ABINIT 10.8.3 calculations at the WC level were carried out for 9 crystals that contain selenium, and the resulting band gaps are tabulated below. All crystal structures had first been relaxed with PBEsol before the values were calculated. The mean atomic mass given in the table is derived from the formula, not from the calculations.

```
crystal        structure  mean atomic mass (u)  band gap (eV)
BeSe         zinc blende                    44            2.5
ZnBe3Se4           P-43m                    51            2.6
Mg4Te2SeS             Pm                    58            1.8
ZnBeSe2            P-4m2                    58            2.3
ZnSe         zinc blende                    72            1.2
ZnSe              P6_3mc                    72            1.2
TaCu3Se4           P-43m                    86            1.5
TaVSe5              I4mm                    90            0.0
MgCd3Te2Se2           Pm                    97            0.4
```

Where the mean atomic mass is higher, the band gap is, as a rule, smaller. This tendency is not followed by TaCu3Se4 and ZnSe (zinc blende). Although TaCu3Se4 has the higher mean atomic mass (86 u against 72 u), its band gap is larger (1.5 eV against 1.2 eV). Of all entries, the band gap is largest for ZnBe3Se4 (2.6 eV) and smallest for TaVSe5 (0.0 eV). Averaged over the 3 crystals that contain beryllium, the band gap is 2.5 eV. For the other crystals the average is 1.0 eV.